Here are calculated density of states near the Fermi level and work function for 16 films with (11-20) faces. The calculations were done with PBEsol in VASP.

\begin{tabular}{lrrrr}
\hline
crystal & crystal structure & film & DOS within 0.2 eV of the Fermi level (states/eV per atom) & work function (eV) \\
\hline
AuPd(11-20) & – & 8 Å, Au at the surface & 0.93 & 5.2 \\
CoNi2Si6(11-20) & P-3m1 & 5.7 Å & 0.53 & 5.0 \\
MnNiSb2(11-20) & – & 8 Å, Ni at the surface & 0.78 & 4.8 \\
TaN(11-20) & WC type & 8.8 Å & 0.52 & 4.5 \\
Si2GeC(11-20) & R3m & 8.4 Å & 0.28 & 4.4 \\
NbN(11-20) & – & 9 Å, Nb at the surface & 0.56 & 4.1 \\
NbP(11-20) & WC type & 8.2 Å & 0.51 & 4.1 \\
TiRh(11-20) & WC type & 5.7 Å & 1.05 & 4.0 \\
TiTaC2(11-20) & R-3m & 7.7 Å & 0.35 & 4.0 \\
HfTaC2(11-20) & R-3m & 6.4 Å & 0.43 & 3.8 \\
SrAlSi(11-20) & P-6m2 & 8.5 Å & 0.50 & 3.8 \\
Nb4C3(11-20) & R3m & 7.8 Å & 0.72 & 3.8 \\
CaSi2(11-20) & R-3m & 9.5 Å & 0.49 & 3.7 \\
Zr3Hf(11-20) & P-6m2 & 4.8 Å & 1.58 & 3.3 \\
HfMoN2(11-20) & P-6m2 & 10.8 Å & 0.60 & 3.2 \\
ZrHfCO(11-20) & R3m & 9.7 Å & 0.38 & 3.2 \\
\hline
\end{tabular}

The 4 crystals that contain hafnium have a mean work function of 3.4 eV. The others average 4.3 eV. In this set, density of states near the Fermi level and work function do not seem to be related in any clear way.